Maximum gap near the Fermi level and distance to the site's neighbours of point defects in crystals that contain silicon

Here 12 point defects in crystals that contain silicon are set side by side by their maximum gap near the Fermi level and distance to the site's neighbours. Every value was computed with r2SCAN using the unnamed code.

```
crystal    crystal structure                      defect  max. gap near the Fermi level (eV)  mean distance to neighbours (Å)
SiGeSn2O8               Cmm2  Sb-doped, cell of 48 atoms                                1.89                           2.0412
Si2N2O                Cmc2_1  Au-doped, cell of 40 atoms                                3.60                           2.0467
SiSn6O8                F-43m                    16.7% Ge                                1.88                           1.8688
Si3N4                 P6_3/m                    4.17% Nb                                2.07                           1.9767
SiS2                   I-42d  Sb-doped, cell of 24 atoms                                1.22                           2.5012
Si7Ge3                    Cm   P-doped, cell of 30 atoms                                0.77                           2.3493
CdSiAs2                I-42d  Hg-doped, cell of 40 atoms                                0.98                           2.6532
Si3As4                  P31c  Ga-doped, cell of 28 atoms                                0.37                           2.4565
SiBiTe3                    –             16.7% Sn, sheet                                1.03                           3.1161
SiO2                    Ibam  Ga-doped, cell of 54 atoms                                5.95                           1.7996
Si3Ge                   P3m1  Mg-doped, cell of 36 atoms                                0.44                           2.5770
Mg2SiO4               Cmc2_1  Ga-doped, cell of 42 atoms                                5.43                           1.9737
```

The maximum gap near the Fermi level spans a range from 0.37 eV for Ga-doped Si3As4 up to 5.95 eV for Ga-doped SiO2. As a rule, crystals with a larger maximum gap near the Fermi level here have a smaller distance to the site's neighbours, though the pattern is not without exceptions.

The trend does not always hold. SiBiTe3 with 16.7% Sn has a larger maximum gap near the Fermi level than Ga-doped Si3As4 (1.03 eV against 0.37 eV), yet its distance to the site's neighbours is larger: 3.1161 Å compared with 2.4565 Å. The 5 crystals in the table that contain oxygen have a mean maximum gap near the Fermi level of 3.75 eV, compared with 0.98 eV for the rest.